We calculated the distance to the site's neighbours, change in volume per atom and maximum gap near the Fermi level of 8 tellurium-doped crystals with PBEsol in the unnamed plane-wave code. The table collects the results.

| crystal | crystal structure | defect | mean distance to neighbours (Å) | change in volume (%) | max. gap near the Fermi level (eV) |
|---|---|---|---|---|---|
| ZrO2 | P4_2/nmc | Te-doped, cell of 24 atoms | 2.09 | 2.197 | 3.197 |
| Ge3N4 | P6_3/m | Te-doped, cell of 28 atoms | 2.10 | 1.180 | 1.018 |
| GeO2 | Pbcn | Te-doped, cell of 24 atoms | 2.11 | 6.542 | 1.311 |
| In2Si2O7 | C2/m | Te-doped, cell of 55 atoms | 2.22 | 1.119 | 2.665 |
| Zn5HgSeS5 | P3m1 | Te-doped, cell of 48 atoms | 2.55 | 1.692 | 0.950 |
| AlGa7As8 | Pm | Te-doped, cell of 32 atoms | 2.69 | 2.292 | 0.498 |
| Al4As3P | Amm2 | Te-doped, cell of 64 atoms | 2.69 | 0.857 | 1.259 |
| CdGeP2 | I-42d | Te-doped, cell of 40 atoms | 2.74 | 1.040 | 0.667 |

Where the distance to the site's neighbours is larger, the maximum gap near the Fermi level is mostly smaller. One exception is Te-doped In2Si2O7, whose distance to the site's neighbours (2.22 Å) is larger than that of Te-doped Ge3N4 (2.10 Å) while its maximum gap near the Fermi level (2.665 eV) is larger than that of Te-doped Ge3N4 (1.018 eV).